## Films with (010) faces: maximum atomic spin moment, mean nearest-neighbour distance and surface energy

We calculated the maximum atomic spin moment, mean nearest-neighbour distance and surface energy of 7 films with (010) faces. The method was PBEsol, and the runs were done in the unnamed plane-wave code.

```
crystal        crystal structure    film  max. spin moment of an atom (μB)  mean nearest-neighbour distance (Å)  surface energy (J/m²)
TiVO4(010)                    Pc   4.6 Å                             0.642                                1.791                  0.810
MgVO3(010)                  Cmcm  20.3 Å                             0.781                                1.818                  0.815
TaVO4(010)                  Cmmm   6.7 Å                             1.353                                1.920                  0.538
VMnB2(010)                  Amm2   6.0 Å                             2.269                                1.935                  4.196
Fe2Co(010)                  Fmmm   7.9 Å                             2.679                                2.389                  2.752
Fe5CoNi2(010)               Cmm2   5.8 Å                             2.891                                2.395                  2.682
CsCrCl3(010)                C2/m  14.2 Å                             3.349                                2.583                  0.158
```

CsCrCl3(010) has the largest mean nearest-neighbour distance here, 2.583 Å. TiVO4(010) has the smallest, 1.791 Å. In this table the order by maximum atomic spin moment is the order by mean nearest-neighbour distance. There is no exception.